All values in the table are calculated. They cover the change in volume per atom and distance to the site's neighbours of 10 point defects in crystals that contain silicon and come from MACE-MPA-0 runs in MACE.

```
crystal   crystal structure                      defect  change in volume (%)  mean distance to neighbours (Å)
TiSiO4               Pmn2_1                    6.25% As                   7.3                           2.2720
BaSi2                  Pnma                    3.12% Cl                   0.7                           3.1509
Si3Sn                   R3m                    8.33% Bi                   4.7                           2.6869
TiSi                   Pnma                    6.25% Sc                   1.4                           2.6759
NiPt3Si4                 Pm                    16.7% Ga                   1.0                           2.6425
SrAuSi3                I4mm  Pd-doped, cell of 25 atoms                  -0.9                           2.4726
WSiGe                P4/mmm                      25% Zn                   1.3                           2.6962
SiO2                 rutile                       25% H                   5.8                           1.8478
Si5Ge3                   Pm   C-doped, cell of 32 atoms                  -3.7                           2.0456
Si5GeN8                  Pm   S-doped, cell of 28 atoms                   3.5                           2.1079
```

Of these crystals, TiSiO4 with 6.25% As has the largest change in volume per atom, at 7.3 %, whilst C-doped Si5Ge3 has the smallest change in volume per atom, at -3.7 %. The values give no clear sign that change in volume per atom and distance to the site's neighbours are connected in this set.